For 6 crystals of space group Cmcm that contain iodine I computed the density, band gap and volume per atom with PBEsol in Quantum ESPRESSO. The table gives the results. The mean atomic mass requires no calculation beyond the formula itself.

<table>
<tr><th>crystal</th><th>mean atomic mass (u)</th><th>density (g/cm³)</th><th>band gap (eV)</th><th>volume per atom (Å³)</th></tr>
<tr><td>CsAg2I3</td><td>121.6</td><td>5.3</td><td>2.212</td><td>38.425</td></tr>
<tr><td>InI</td><td>120.9</td><td>5.8</td><td>0.872</td><td>34.638</td></tr>
<tr><td>CsCu2I3</td><td>106.8</td><td>5.3</td><td>1.846</td><td>33.252</td></tr>
<tr><td>NaIBr2O2</td><td>56.9</td><td>3.6</td><td>2.004</td><td>26.048</td></tr>
<tr><td>NaICl2O2</td><td>42.1</td><td>3.3</td><td>2.891</td><td>21.455</td></tr>
<tr><td>NaH2IO2</td><td>30.7</td><td>3.6</td><td>2.445</td><td>14.263</td></tr>
</table>

The largest band gap I found is that of NaICl2O2 (2.891 eV). The smallest band gap is that of InI (0.872 eV). Broadly, the band gap falls as the density rises across the table, though not in every case. Compared with NaIBr2O2, CsAg2I3 has a higher density (5.3 g/cm³ against 3.6 g/cm³) and still a band gap that is larger (2.212 eV against 2.004 eV).